Using the unnamed code with PBEsol, the density of states near the Fermi level, distance to the site's neighbours, substitution energy and change in volume per atom were computed for 8 point defects in crystals that contain tin. The table below summarises the results.

| crystal | crystal structure | defect | DOS within 0.4 eV of the Fermi level (states/eV per atom) | mean distance to neighbours (Å) | substitution energy (eV) | change in volume (%) |
|---|---|---|---|---|---|---|
| In2AuSn2 | C222 | Ag-doped, cell of 30 atoms | 0.4 | 2.87 | 0.56 | 0.14 |
| In3Au4Sn3 | P3m1 | Cu-doped, cell of 30 atoms | 0.4 | 2.73 | 0.55 | -1.29 |
| Ni3Cu3Sn2 | Pmm2 | Ag-doped, cell of 32 atoms | 0.5 | 2.72 | 0.46 | 1.45 |
| ThCoSn | P-62m | Al-doped, cell of 27 atoms | 0.5 | 2.99 | 0.10 | -0.99 |
| Cu3Sn | P6_3/mmc | In-doped, cell of 24 atoms | 0.3 | 2.73 | 0.08 | -0.14 |
| SiGeSn2 | P3m1 | As-doped, cell of 32 atoms | 0.2 | 2.70 | 0.06 | 0.83 |
| CdSnSb2 | R3m | Se-doped, cell of 28 atoms | 0.3 | 2.83 | -0.15 | -0.62 |
| Si3Sn2 | R-3m | Al-doped, cell of 30 atoms | 0.1 | 2.55 | -0.34 | -1.32 |

The table showed a tendency for the density of states near the Fermi level to be higher in crystals where the substitution energy was higher. This tendency did not hold for Ag-doped In2AuSn2 and Ag-doped Ni3Cu3Sn2. Although Ag-doped In2AuSn2 had the higher substitution energy (0.56 eV against 0.46 eV), its density of states near the Fermi level of 0.4 states/eV per atom was lower than the 0.5 states/eV per atom of Ag-doped Ni3Cu3Sn2. Another such case was found for Cu-doped In3Au4Sn3 and Al-doped ThCoSn. Of the two, Cu-doped In3Au4Sn3 had the higher substitution energy, at 0.55 eV compared with 0.10 eV for Al-doped ThCoSn, but its density of states near the Fermi level was lower, at 0.4 states/eV per atom against 0.5 states/eV per atom.

Each defect was neutral, and its energy was defined for atoms exchanged with the pure elements.